## Density and lattice parameter a for a set of crystals of space group P6_3/mmc that contain thallium

Here are calculated values for 6 crystals of space group P6_3/mmc that contain thallium, covering density and lattice parameter a, obtained with PBEsol using Quantum ESPRESSO.

```
crystal  density (g/cm³)   a (Å)
Hf2TlC             13.71  3.3064
TlCuO2              8.16  3.4776
ScZnTl              8.89  4.5618
LaZnTl              9.04  4.7391
LaTl2              10.62  5.1818
BaTl2               9.19  5.2437
```

The lattice parameter a is largest for BaTl2, at 5.2437 Å, and smallest for Hf2TlC, at 3.3064 Å. Sorting by density tells little about the lattice parameter a here, as the two do not appear to be related.